### Films that contain hafnium: ionisation energy, minimum direct gap and electron affinity

Here are 14 films that contain hafnium, each with its ionisation energy, minimum direct gap and electron affinity. The numbers come from calculations with HSE06@PBE, run in GPAW. The geometries used here were relaxed in advance with PBE.

| crystal | crystal structure | film | ionisation energy (eV) | minimum direct gap (eV) | electron affinity (eV) |
|---|---|---|---|---|---|
| Ba2HfO4(001) | I4/mmm | 13.6 Å | 4.880 | 4.2 | 0.83 |
| Y2HfO5(001) | Cmcm | 16.3 Å | 5.600 | 4.7 | 1.06 |
| ZrHfO4(001) | P2_1 | 5.3 Å | 5.095 | 3.7 | 1.36 |
| HfO2(001) | I4_1/amd | 13.2 Å | 7.150 | 5.5 | 1.76 |
| SrHfCO(11-20) | R3m | 3.4 Å | 3.293 | 1.4 | 2.04 |
| Hf2Ge3O10(001) | – | 7 Å, Hf at the surface | 5.136 | 3.0 | 2.12 |
| Li2HfF6(11-20) | P-31m | 10.1 Å | 9.416 | 7.0 | 2.37 |
| CaHfO2F2(11-20) | R3m | 5.6 Å | 8.451 | 6.1 | 2.38 |
| MgHfN2(110) | I-42d | 3.4 Å | 4.753 | 2.4 | 2.40 |
| HfCdO3(001) | C2/m | 21.2 Å | 7.311 | 4.0 | 3.34 |
| Hf2S3O(001) | P2_1 | 13.1 Å | 5.947 | 2.8 | 3.45 |
| ZrHf3O8(010) | Immm | 10.3 Å | 8.206 | 4.6 | 3.66 |
| HfGeTe4(110) | Cmc2_1 | 7.7 Å | 5.081 | 1.0 | 4.10 |
| HfSnS4(110) | Imma | 10.4 Å | 6.865 | 1.9 | 4.99 |

There is a clear tendency here. The minimum direct gap is usually larger when the ionisation energy is higher. The tendency does not hold for HfSnS4(110) and Ba2HfO4(001). Of the two, HfSnS4(110) has the higher ionisation energy, at 6.865 eV compared with 4.880 eV. But its minimum direct gap of 1.9 eV is smaller than the 4.2 eV of Ba2HfO4(001). HfCdO3(001) and Y2HfO5(001) likewise do not fit. The ionisation energy of HfCdO3(001) (7.311 eV) is higher than that of Y2HfO5(001) (5.600 eV). The minimum direct gap of HfCdO3(001) (4.0 eV) is nevertheless smaller than that of Y2HfO5(001) (4.7 eV).